Computed lattice parameter a and shear modulus for crystals of space group F-43m that contain oxygen

The table lists lattice parameter a and shear modulus for 14 crystals of space group F-43m that contain oxygen, all computed with MACE-MPA-0 in MACE 0.3.16.

```
crystal     a (Å)  shear modulus (GPa)
Ga4CdCuO8    8.61                49.79
Mg4ZrSnO8    8.70                59.91
Ni4SiGeO8    8.24                94.94
KLiTi4O8     8.79                26.13
MgTi4MnO8    8.61                32.97
BaSrHfGeO6   8.06                98.76
BaSnSO6      7.74                87.37
BaSrZrGeO6   8.10                92.79
TiNi4SiO8    8.28                75.28
Mg4SiPbO8    8.55                71.70
MgSc4CdO8    8.95                59.79
MgTi4CoO8    8.55                47.16
Al4CoCuO8    8.19                77.04
HfSiO4       8.25                20.44
```

The lattice parameter a ranges from 7.74 Å for BaSnSO6 to 8.95 Å for MgSc4CdO8. Where the shear modulus is higher, the lattice parameter a is mostly smaller. Mg4ZrSnO8 and HfSiO4 go against this: Mg4ZrSnO8 has the higher shear modulus (59.91 GPa vs 20.44 GPa), yet its lattice parameter a is larger (8.70 Å vs 8.25 Å). Split the table: the 3 crystals that contain barium average 7.97 Å in lattice parameter a, the others 8.52 Å.